What we had here were 6 gallium-doped crystals, and for each of them we calculated the change in volume per atom, density of states near the Fermi level and distance to the site's neighbours with r2SCAN, using the unnamed plane-wave code.

```
crystal  crystal structure                                                                defect  change in volume (%)  DOS within 0.4 eV of the Fermi level (states/eV per atom)  mean distance to neighbours (Å)
CaSi2                 R-3m  Ga-doped, −1.2% biaxial strain in the (0001) plane, cell of 48 atoms                -0.094                                                       0.15                            2.436
SiGe6C                P3m1                                            Ga-doped, cell of 32 atoms                -0.259                                                       0.10                            2.378
Si4GeC3              P-43m                                            Ga-doped, cell of 64 atoms                 0.333                                                       0.12                            2.145
Cr3Ge2               P-6m2                                            Ga-doped, cell of 30 atoms                 0.031                                                       0.67                            2.353
TaSi4C5               P3m1                                            Ga-doped, cell of 70 atoms                 0.471                                                       0.18                            2.035
YMgAg                P-62m                                            Ga-doped, cell of 27 atoms                -0.399                                                       0.75                            3.030
```

There was a rough trend the other way round: a larger distance to the site's neighbours tended to come with a smaller change in volume per atom. Take Ga-doped CaSi2 and Ga-doped SiGe6C. Ga-doped CaSi2 had a larger distance to the site's neighbours (2.436 Å vs. 2.378 Å) but a larger change in volume per atom (-0.094 % vs. -0.259 %), which went against the trend. We grouped together the 3 crystals that contain carbon. Their distance to the site's neighbours averaged 2.186 Å, while the other crystals averaged 2.606 Å. For distance to the site's neighbours, the range ran from 2.035 Å for Ga-doped TaSi4C5 up to 3.030 Å for Ga-doped YMgAg.